# Table of defect formation energy, maximum atomic spin moment and gap between filled and empty levels for point defects in crystals that contain calcium

We now look at 7 point defects in crystals that contain calcium. Their defect formation energy, maximum atomic spin moment and gap between filled and empty levels, as given below, come from LDA calculations carried out in Quantum ESPRESSO.

```
crystal,crystal structure,defect,defect formation energy (eV),max. spin moment of an atom (μB),gap between filled and empty levels (eV)
CaZrO3,P3m1,"Zr vacancy, +2% biaxial strain in the (0001) plane, cell of 29 atoms",13.011,0.47,0.485
CaClF,P4/nmm,"Cl vacancy, +0.75% biaxial strain in the (001) plane, cell of 23 atoms",4.883,0.03,0.245
Sr2CaF6,P-3m1,"Cu interstitial, cell of 37 atoms",4.987,0.29,0.149
CaF2,fluorite,"Ca vacancy, cell of 23 atoms",2.166,0.18,0.000
CaMg3O8,R-3,"Mg vacancy, cell of 23 atoms",7.974,0.24,0.000
Ba2CaWO6,I4/m,"Ba vacancy, cell of 29 atoms",9.418,0.24,0.000
CsCaH3,R-3m,"Ca vacancy, −1% biaxial strain in the (111) plane, cell of 44 atoms",7.273,0.18,0.000
```

The defect formation energy ranges from 2.166 eV for the Ca vacancy in CaF2 up to 13.011 eV for the Zr vacancy in CaZrO3. There is a general tendency for the defect formation energy to be higher in crystals whose maximum atomic spin moment is larger.

Compare the Cu interstitial in Sr2CaF6 with the Mg vacancy in CaMg3O8. Although the maximum atomic spin moment of the Cu interstitial in Sr2CaF6 (0.29 μB) is larger than that of the Mg vacancy in CaMg3O8 (0.24 μB), the defect formation energy of the Cu interstitial in Sr2CaF6 (4.987 eV) is lower than that of the Mg vacancy in CaMg3O8 (7.974 eV). The 3 crystals that contain fluorine have a mean defect formation energy of 4.012 eV, while the others have a mean of 9.419 eV.